## Fermi velocity and volume per atom for a set of crystals that contain niobium

For each of 8 crystals that contain niobium, the table gives Fermi velocity and volume per atom. Values are results of revPBE calculations carried out with GPAW.

| crystal | structure | mean Fermi velocity (×10⁵ m/s) | volume per atom (Å³) |
|---|---|---|---|
| NbNiSi | half-Heusler | 3.01 | 15.365 |
| NbN | rock salt | 8.57 | 10.827 |
| NbP | rock salt | 6.59 | 16.452 |
| NbP | WC type | 3.06 | 16.169 |
| NbC | rock salt | 7.96 | 11.326 |
| NbC | P6_3/mmc | 5.75 | 13.295 |
| NbAs | rock salt | 5.20 | 18.525 |
| NbP | zinc blende | 2.91 | 21.993 |

The largest volume per atom in the table belongs to NbP (zinc blende) (21.993 Å³), the smallest to NbN (10.827 Å³). In general, the Fermi velocity is lower where the volume per atom is larger. The relation is a tendency, not a rule.

A counterexample is NbP (rock salt) against NbNiSi: its volume per atom is larger (16.452 Å³ against 15.365 Å³), but its Fermi velocity of 6.59 ×10⁵ m/s is higher than the 3.01 ×10⁵ m/s of NbNiSi. A mean volume per atom of 18.205 Å³ is found for the 3 crystals that contain phosphorus, and one of 13.868 Å³ for the rest.